**Mean nearest-neighbour distance, density of states near the Fermi level and surface energy of films that contain germanium**

The table lists the mean nearest-neighbour distance, density of states near the Fermi level and surface energy of 14 films that contain germanium, which we calculate with PBEsol in the unnamed plane-wave code.

```
crystal           crystal structure    film  mean nearest-neighbour distance (Å)  DOS within 0.2 eV of the Fermi level (states/eV per atom)  surface energy (J/m²)
HfMnGe(10-10)                 P-62m   5.7 Å                                 2.52                                                       0.92                  2.480
Si2Ge3Pb(010)                  Imm2   6.1 Å                                 2.47                                                       0.29                  0.979
W2MoSi5Ge(010)                   Cm   6.8 Å                                 2.54                                                       0.70                  2.400
Co5Si3Ge2(100)                 C2/m  12.0 Å                                 2.29                                                       0.61                  0.593
LaCuAuGe2(100)                I-4m2   6.4 Å                                 2.63                                                       0.59                  1.317
NiPtGe(010)                    Pmmn  11.0 Å                                 2.37                                                       0.61                  1.765
Pt2SiGe(010)                 Pmc2_1   6.0 Å                                 2.37                                                       0.54                  1.922
Ta2NbSi2Ge4(001)               C222  20.0 Å                                 2.61                                                       0.58                  2.050
TiNbGe4(110)                   F222   4.3 Å                                 2.59                                                       0.58                  1.499
V3GeN(110)                     Cmcm   8.6 Å                                 2.02                                                       0.87                  2.562
TiSiGe(100)                    C2/c   4.2 Å                                 2.46                                                       0.67                  1.645
ThGe2(110)                 I4_1/amd   4.3 Å                                 2.71                                                       0.77                  1.105
CoCuGe2(100)                 Pmn2_1   8.7 Å                                 2.32                                                       0.59                  1.582
Ni3Ge(311)               Cu3Au type   4.3 Å                                 2.34                                                       1.10                  2.190
```

The mean nearest-neighbour distance ranges from 2.02 Å for V3GeN(110) to 2.71 Å for ThGe2(110). No consistent trend links the surface energy to the mean nearest-neighbour distance among the crystals listed.